**Results for point defects in crystals that contain gallium: gap between filled and empty levels and defect formation energy**

This table collects the gap between filled and empty levels and defect formation energy of 10 point defects in crystals that contain gallium. The values come from PBEsol calculations carried out in VASP 6.6.1.

| crystal | crystal structure | defect | gap between filled and empty levels (eV) | defect formation energy (eV) |
|---|---|---|---|---|
| Al6GaBP8 | F-43m | B-on-P antisite (next to 3 Al and 1 Ga), cell of 32 atoms | 0.0 | 3.39 |
| YAl6GaIn4N12 | P1 | N vacancy (site 8 of 12), cell of 23 atoms | 0.0 | 4.73 |
| AlGa4As5 | R3m | Ga vacancy (site 3 of 4), cell of 29 atoms | 0.0 | 3.37 |
| Ga8Se5S3 | – | Ga vacancy (site 1 of 8), sheet, cell of 31 atoms | 0.0 | 2.61 |
| Al2Ga3SbAs4 | R3m | Sb-on-As antisite (site 4 of 4), cell of 30 atoms | 0.1 | 0.76 |
| Al2Ga6AsP7 | P3m1 | P-on-Ga antisite (site 2 of 6), cell of 48 atoms | 0.2 | 2.54 |
| GaIn2As2P | P-4m2 | O interstitial, cell of 25 atoms | 0.2 | -1.83 |
| Ga3SbP2 | I-4m2 | Sb-on-P antisite, cell of 30 atoms | 0.5 | 0.62 |
| Ga6TeSe5 | – | Se vacancy (site 3 of 3), sheet, cell of 35 atoms | 0.8 | 2.90 |
| GaBN2 | P3m1 | B-on-Ga antisite, cell of 36 atoms | 3.3 | -1.82 |

Where the defect formation energy is higher, the gap between filled and empty levels is mostly smaller. The trend does not hold for the Se vacancy in Ga6TeSe5 against the Sb-on-As antisite in Al2Ga3SbAs4. Although the Se vacancy in Ga6TeSe5 has a higher defect formation energy, 2.90 eV compared with 0.76 eV, its gap between filled and empty levels of 0.8 eV is larger than the 0.1 eV of the Sb-on-As antisite in Al2Ga3SbAs4. The 5 crystals that contain aluminium have a mean gap between filled and empty levels of 0.1 eV, against 1.0 eV for the others. Only neutral defects are considered. The pure elements serve as the reservoir for exchanged atoms.